We calculated formation energy and mean nearest-neighbour distance for 15 crystals that contain aluminium with PBEsol, using GPAW 26.7.0. The table gives the results. Mean atomic masses are taken from the formulas, not from the calculations.

| crystal | structure | mean atomic mass (u) | formation energy (eV/atom) | mean nearest-neighbour distance (Å) |
|---|---|---|---|---|
| Al4SiO8 | C2/m | 20.3 | -2.95 | 1.777 |
| SrTiAl2O6 | P4/mmm | 28.5 | -2.67 | 1.966 |
| Y2ScAlN4 | I4/mmm | 38.2 | -1.51 | 2.264 |
| Zr3Al2W3C4 | P3m1 | 77.3 | -0.48 | 2.279 |
| AlGaS3 | Cm | 38.6 | -0.84 | 2.305 |
| Zr3AlN | Pm-3m | 62.9 | -0.99 | 2.391 |
| Al3GaAs2P2 | Pmm2 | 45.3 | -0.46 | 2.402 |
| TiAlCo8Mo2 | P3m1 | 61.5 | -0.14 | 2.409 |
| Al3InAsP3 | Amm2 | 45.5 | -0.43 | 2.412 |
| AlCo | R-3m | 43.0 | -0.24 | 2.475 |
| AlGa3Sb2As2 | Amm2 | 78.7 | -0.20 | 2.529 |
| Ti2Al3Co | P4mm | 39.3 | -0.32 | 2.603 |
| Al4GaSb5 | Imm2 | 78.6 | -0.13 | 2.658 |
| YAlIr | Imma | 102.7 | -0.84 | 2.761 |
| AlSb | rock salt | 74.4 | 0.02 | 2.845 |

The mean nearest-neighbour distance ranges from 1.777 Å for Al4SiO8 to 2.845 Å for AlSb. In most cases, the formation energy increases as the mean nearest-neighbour distance does. An exception: the mean nearest-neighbour distance of YAlIr is larger than that of TiAlCo8Mo2 (2.761 Å against 2.409 Å), whereas its formation energy is lower (-0.84 eV/atom against -0.14 eV/atom).